Comparing crystals of space group P6_3/mmc by volume per atom and density

Below you will find 19 crystals of space group P6_3/mmc. Their volume per atom and density were calculated with PET-OMAD-S, and UPET 0.3.1 was the program used. Unlike the other columns, the mean atomic mass comes from the formula alone, not from the calculations.

| crystal | volume per atom (Å³) | mean atomic mass (u) | density (g/cm³) |
|---|---|---|---|
| Ta3AlC2 | 13.07 | 99.0 | 12.6 |
| ZnWN2 | 9.80 | 69.3 | 11.7 |
| Ni3Sn | 12.42 | 73.7 | 9.9 |
| Rh5B4 | 10.56 | 62.0 | 9.7 |
| Nb3Sn | 18.43 | 99.4 | 9.0 |
| MoC | 11.76 | 54.0 | 7.6 |
| Nb3AlC2 | 13.27 | 55.0 | 6.9 |
| Zr2TeN2 | 16.33 | 67.6 | 6.9 |
| RuSi | 16.47 | 64.6 | 6.5 |
| ZrN | 13.81 | 52.6 | 6.3 |
| GaN | 11.15 | 41.9 | 6.2 |
| Zr2S | 19.69 | 71.5 | 6.0 |
| Sc2In | 22.27 | 68.2 | 5.1 |
| Al5Co2 | 13.47 | 36.1 | 4.5 |
| MgTe | 31.30 | 76.0 | 4.0 |
| Li2Sn | 18.34 | 44.2 | 4.0 |
| CaTe | 38.61 | 83.8 | 3.6 |
| Na2S | 20.04 | 26.0 | 2.2 |
| CaMg2 | 27.57 | 29.6 | 1.8 |

Looking down the column, CaTe has the largest volume per atom in the table (38.61 Å³), while ZnWN2 has the smallest (9.80 Å³). One trend stands out: when the density is higher, the volume per atom is in most cases smaller. Exceptions do occur, such as Nb3Sn compared with GaN. With 9.0 g/cm³ against 6.2 g/cm³, Nb3Sn has the higher density, but its volume per atom (18.43 Å³) is larger than that of GaN (11.15 Å³). Compare the mean atomic masses: 99.4 u for Nb3Sn and 41.9 u for GaN. This explains why Nb3Sn is the denser crystal even though its volume per atom is larger, because density is mean atomic mass divided by volume per atom. The 3 crystals that contain tellurium have a mean volume per atom of 28.75 Å³. For the others, the mean is 15.76 Å³.